This table covers 8 crystals that contain oxygen. For each, it gives the density and volume per atom. We calculated them with PET-MAD-S 1.6 in UPET.

```json
[
  {"crystal": "TaNbO5", "structure": "I4mm", "density (g/cm³)": 4.5, "volume per atom (Å³)": 18.75},
  {"crystal": "Nb2AuBiO6", "structure": "Pmm2", "density (g/cm³)": 8.5, "volume per atom (Å³)": 13.47},
  {"crystal": "LiNbO2", "structure": "P6_3/mmc", "density (g/cm³)": 5.7, "volume per atom (Å³)": 9.56},
  {"crystal": "La2Se2O", "structure": "P2_1/c", "density (g/cm³)": 6.1, "volume per atom (Å³)": 24.62},
  {"crystal": "SnPbO3", "structure": "Amm2", "density (g/cm³)": 9.0, "volume per atom (Å³)": 13.85},
  {"crystal": "NbWO5", "structure": "I4mm", "density (g/cm³)": 4.6, "volume per atom (Å³)": 18.31},
  {"crystal": "Li2HfWO6", "structure": "R3", "density (g/cm³)": 7.4, "volume per atom (Å³)": 10.57},
  {"crystal": "YVO4", "structure": "I4_1/a", "density (g/cm³)": 4.8, "volume per atom (Å³)": 11.84}
]
```

In this set, the density does not follow the volume per atom in any clear way. Density equals mean atomic mass over volume per atom. For u and Å³, a factor of 1.6605 converts the result to g/cm³. The lowest density belongs to TaNbO5 (4.5 g/cm³). The highest belongs to SnPbO3 (9.0 g/cm³).